### Work function and density of states near the Fermi level of films that contain silver, calculated values

Calculated values of the work function and density of states near the Fermi level are reported here for 13 films that contain silver. All calculations used PBEsol as implemented in VASP.

```
crystal          crystal structure                     film  work function (eV)  DOS within 0.2 eV of the Fermi level (states/eV per atom)
AlAg4(10-11)                  R-3m                   10.0 Å                 4.2                                                      0.295
Zn4Ni3Ag(010)                 Cmmm                   18.0 Å                 4.5                                                      0.426
InAg2(0001)                      –   8 Å, Ag at the surface                 4.3                                                      0.362
YAg(110)                 CsCl type                    7.6 Å                 3.3                                                      0.974
AgAu2Pt3(010)                 Amm2                    5.5 Å                 5.3                                                      0.794
Cu2Ag(0001)                      –   7 Å, Cu at the surface                 4.6                                                      0.348
Al3Ag2(110)                      –   7 Å, Ag at the surface                 4.5                                                      0.346
Al5Cu4Ag(010)                   Cm                    6.1 Å                 4.7                                                      0.316
MgAg2Au3(11-20)                  –   9 Å, Mg at the surface                 4.0                                                      0.305
Mg2AgSn2(001)             I4_1/amd                   10.5 Å                 4.0                                                      0.397
CoCuAg2(010)                  C2/m                    6.7 Å                 4.4                                                      0.834
Ag2PdSn(100)                  Pmmn                    9.4 Å                 4.7                                                      0.379
Cu2Ag3(0001)                     –  12 Å, Cu at the surface                 4.6                                                      0.334
```

Of all entries, the work function is largest for AgAu2Pt3(010), at 5.3 eV, and smallest for YAg(110), at 3.3 eV. For these crystals, work function and density of states near the Fermi level vary largely independently of one another.